I calculated the net spin moments per atom of 8 crystals that contain fluorine with PBEsol, using GPAW, and put the results in the table below. For the structures I used LDA relaxations done in advance, with a different method from the one used here. The mean atomic mass column comes straight from the chemical formula, not from the calculations.

```json
[
  {"crystal": "LiFeF3", "structure": "Cmc2_1", "net moment per atom (μB)": 0.00, "mean atomic mass (u)": 24},
  {"crystal": "TiClF", "structure": "P6_3/mmc", "net moment per atom (μB)": 0.29, "mean atomic mass (u)": 34},
  {"crystal": "VOF", "structure": "R-3", "net moment per atom (μB)": 0.67, "mean atomic mass (u)": 29},
  {"crystal": "VOF", "structure": "R-3m", "net moment per atom (μB)": 0.67, "mean atomic mass (u)": 29},
  {"crystal": "VOF", "structure": "Pnma", "net moment per atom (μB)": 0.67, "mean atomic mass (u)": 29},
  {"crystal": "VOF", "structure": "P2_1/c", "net moment per atom (μB)": 0.67, "mean atomic mass (u)": 29},
  {"crystal": "CuRhF8", "structure": "Imm2", "net moment per atom (μB)": 0.20, "mean atomic mass (u)": 32},
  {"crystal": "Cs2TlNiF6", "structure": "Fm-3m", "net moment per atom (μB)": 0.10, "mean atomic mass (u)": 64}
]
```

For these entries the net spin moment per atom and the mean atomic mass look unrelated, at least without a clear trend one way or the other. Averaged over the 4 crystals that contain vanadium, the net spin moment per atom is 0.67 μB. For the rest it is 0.15 μB.